The table lists the ionisation energy and electron affinity of 11 films that contain aluminium, calculated with PBEsol in Quantum ESPRESSO. All structures were taken from an earlier relaxation with PBE.

```
crystal           crystal structure                    film  ionisation energy (eV)  electron affinity (eV)
RbAlO2(010)                  Pna2_1                   4.0 Å                    4.22                     2.0
YAl3N4(11-20)                  P3m1                   8.2 Å                    4.55                     2.4
Al3B3SbN5(11-20)                  –  9 Å, Sb at the surface                    4.78                     3.7
Al3SbAsP(010)                  Imm2                   8.2 Å                    4.97                     4.3
AlBN2(11-20)                      –   9 Å, N at the surface                    5.11                     2.7
Al5AsP3N(100)                     –   8 Å, N at the surface                    5.20                     4.0
AlB2AsP2(11-20)                P3m1                   7.0 Å                    5.41                     4.7
GaAlP2(11-20)                   R3m                   7.8 Å                    5.60                     4.3
AlP(110)                zinc blende                  13.6 Å                    5.70                     4.7
AlAs(11-20)                wurtzite                   4.0 Å                    5.74                     3.8
AlNO4(100)                      I-4                   9.2 Å                    7.35                     4.6
```

Most crystals with a higher ionisation energy also have a larger electron affinity, with some exceptions. Compare AlAs(11-20) and AlB2AsP2(11-20). With 5.74 eV, the ionisation energy of AlAs(11-20) is higher than the 5.41 eV of AlB2AsP2(11-20), yet its electron affinity, 3.8 eV, is smaller than 4.7 eV.